Calculations with revPBE in ABINIT 10.8.3 gave the minimum direct gaps shown below for 11 crystals that contain gallium. The geometries used here come from an earlier relaxation with PBEsol. The column for mean atomic mass follows directly from each formula and involves no calculation of the crystal.

| crystal | structure | minimum direct gap (eV) | mean atomic mass (u) |
|---|---|---|---|
| MgAlGaO4 | Imma | 4.085 | 26.43 |
| Al2GaN3 | P3m1 | 3.086 | 27.62 |
| Sc2Al3Ga3N8 | Pm | 2.980 | 30.76 |
| Sc3GaInN5 | I4mm | 0.538 | 38.94 |
| Al3Ga3In2N8 | Pm | 1.268 | 39.49 |
| GaN | wurtzite | 2.073 | 41.87 |
| AlGa5P6 | P3m1 | 1.823 | 46.79 |
| GaP | zinc blende | 1.981 | 50.35 |
| AlGaInP3 | P3m1 | 1.213 | 50.74 |
| GaInN2 | Cm | 0.485 | 53.14 |
| ZnGaTlO4 | R3m | 0.522 | 57.64 |

Sorting by minimum direct gap shows a tendency: a larger minimum direct gap is usually paired with a lower mean atomic mass. The tendency does not hold for GaP and Sc3GaInN5. Although GaP has the larger minimum direct gap, 1.981 eV against 0.538 eV, its mean atomic mass of 50.35 u is higher than the 38.94 u of Sc3GaInN5. Whether all listed crystals can be made is not established by these calculations. Some are known only on paper.